Mean nearest-neighbour distance and surface energy of films with (100) faces

This screening covered 8 films with (100) faces. Their mean nearest-neighbour distance and surface energy were computed with PBE in CP2K and are collected in the table.

```
crystal	crystal structure	film	mean nearest-neighbour distance (Å)	surface energy (J/m²)
K5Br2Cl3(100)	C2/m	19.9 Å	3.14	0.30
TiO2(100)	P4_2/mnm	13.9 Å	1.87	0.59
GeO2(100)	rutile	11.1 Å	1.88	0.80
NiRuGe2(100)	Pmn2_1	6.3 Å	2.39	1.55
PdIrSi2(100)	Pmn2_1	7.0 Å	2.36	1.85
NbAs(100)	I4_1md	6.9 Å	2.58	2.14
TaNbN(100)	P4/nmm	6.2 Å	2.11	2.37
Nb3B2(100)	P4/mbm	6.2 Å	2.13	3.14
```

Across the table, the mean nearest-neighbour distance does not follow the surface energy in any obvious way. Of all the crystals in the table, K5Br2Cl3(100) has the largest mean nearest-neighbour distance (3.14 Å) and TiO2(100) has the smallest mean nearest-neighbour distance (1.87 Å).